## Volume per atom and density of elemental crystals from calculation

We calculated the volume per atom and density of 8 elemental crystals using LDA as implemented in the unnamed plane-wave code, and the results are collected in the following table.

| crystal | structure | volume per atom (Å³) | density (g/cm³) |
|---|---|---|---|
| Be | fcc | 7.5 | 2.00 |
| Cu | bcc | 10.9 | 9.65 |
| V | P6_3/mmc | 12.9 | 6.55 |
| Si | fcc | 13.9 | 3.36 |
| Hf | I4/mmm | 20.7 | 14.30 |
| Hf | fcc | 20.8 | 14.25 |
| Sn | bcc | 25.5 | 7.72 |
| Na | diamond | 48.2 | 0.79 |

The volume per atom ranges from 7.5 Å³ for Be to 48.2 Å³ for Na. Within this table, the volume per atom and the density show no clear relation to each other. The density of a crystal is its mean atomic mass over its volume per atom. Taking the mass in u and the volume in Å³, the density in g/cm³ is this ratio times 1.6605.